## Calculated band gaps of crystals of space group I4/mmm

The data cover 6 crystals of space group I4/mmm. Their band gaps were computed in GPAW at the HSE06@PBE level. The structures used here come from an earlier relaxation with r2SCAN+D3(BJ). No calculation was needed for the mean atomic mass. The formula determines it.

\begin{tabular}{lrr}
\hline
crystal & mean atomic mass (u) & band gap (eV) \\
\hline
HgCl & 118 & 3.3 \\
LiF & 13 & 9.6 \\
HgI & 164 & 2.2 \\
HgF & 110 & 1.6 \\
PbF4 & 57 & 3.9 \\
HgBr & 140 & 2.7 \\
\hline
\end{tabular}

In most cases, the crystal with the higher mean atomic mass has the smaller band gap. Some pairs break this pattern. Against the trend, the band gap of HgBr is larger than that of HgF, at 2.7 eV against 1.6 eV. This holds although the mean atomic mass of HgBr is higher, at 140 u against 110 u. Consider the series HgF 1.6 eV, HgCl 3.3 eV, HgBr 2.7 eV, HgI 2.2 eV. One element moves down its group, but the band gap shows no steady trend.